The table below lists the density, effective electron mass and effective hole mass of 11 crystals that contain mercury, as calculated with PBEsol in VASP. Unlike the other columns, the mean atomic mass was not calculated but derived from the formula.

| crystal | mean atomic mass (u) | density (g/cm³) | electron mass (mₑ) | hole mass (mₑ) |
|---|---|---|---|---|
| ZnCd6HgSe8 (P1) | 98.3 | 5.93 | 0.04 | 0.12 |
| MgZnHgTe3 (Cm) | 112.2 | 5.85 | 0.07 | 0.16 |
| Zn2HgSeS2 (Imm2) | 79.1 | 5.92 | 0.07 | 0.18 |
| Mg2Cd2HgSe4S (Pm) | 82.2 | 5.10 | 0.08 | 0.20 |
| ZnHgS2 (Pmc2_1) | 82.5 | 6.19 | 0.08 | 0.21 |
| Mg3Hg2Se5 (I-4m2) | 86.9 | 5.29 | 0.09 | 0.27 |
| Mg8Hg4TeSe4S7 (P3m1) | 69.4 | 4.54 | 0.10 | 0.23 |
| Cd7HgS8 (Cm) | 77.7 | 5.18 | 0.10 | 0.27 |
| GaInHgS4 (I-4) | 73.3 | 5.06 | 0.17 | 0.36 |
| Mg7HgTe2S6 (P3m1) | 51.1 | 3.36 | 0.21 | 0.44 |
| Hg6Si2O7 (C2/m) | 91.4 | 9.01 | 0.44 | 0.74 |

Of the crystals in the table, Hg6Si2O7 has the highest density, at 9.01 g/cm³, and Mg7HgTe2S6 the lowest, at 3.36 g/cm³. The table shows a tendency for density and mean atomic mass to increase together, though not without exceptions.

This does not hold for ZnHgS2 and MgZnHgTe3. The density is 6.19 g/cm³ for ZnHgS2 and 5.85 g/cm³ for MgZnHgTe3, while the mean atomic mass is 82.5 u and 112.2 u, so the mean atomic mass of ZnHgS2 is lower. The comparison of MgZnHgTe3 with ZnHgS2 shows heavier atoms for MgZnHgTe3, yet a lower density. This follows from the greater room its atoms occupy, a volume per atom of 31.86 Å³, as against 22.13 Å³.